I ran PBEsol calculations in VASP for 10 crystals that contain tellurium, and the table collects their density and shear modulus.

```
crystal     structure  density (g/cm³)  shear modulus (GPa)
Pb4TeSe2S      I4/mmm            8.171                 28.6
Cd2TeS           R-3m            6.837                 26.1
Sn3TeSe2        P-3m1            6.386                 30.6
In4GeBi2Te      I-42m            6.382                 16.3
BeCd2Te2S       I-4m2            5.392                 21.0
LiGa2AgTe4        I-4            5.378                 15.0
Ba3GeTe4        Pm-3m            5.272                 17.2
KInTe2         I4/mcm            5.096                 11.7
RbYTeO           Pmm2            4.047                  9.3
Rb6Te2Se         Immm            3.307                  6.0
```

The highest density in the table belongs to Pb4TeSe2S (8.171 g/cm³), the lowest to Rb6Te2Se (3.307 g/cm³). I see a general tendency for a higher shear modulus to go with a higher density. Sn3TeSe2 does not fit the trend. Compared with Pb4TeSe2S, its shear modulus is higher (30.6 GPa against 28.6 GPa), while its density is lower (6.386 g/cm³ against 8.171 g/cm³). For the crystals that contain sulfur, 3 in all, the density averages 6.800 g/cm³. For the remaining ones it averages 5.124 g/cm³.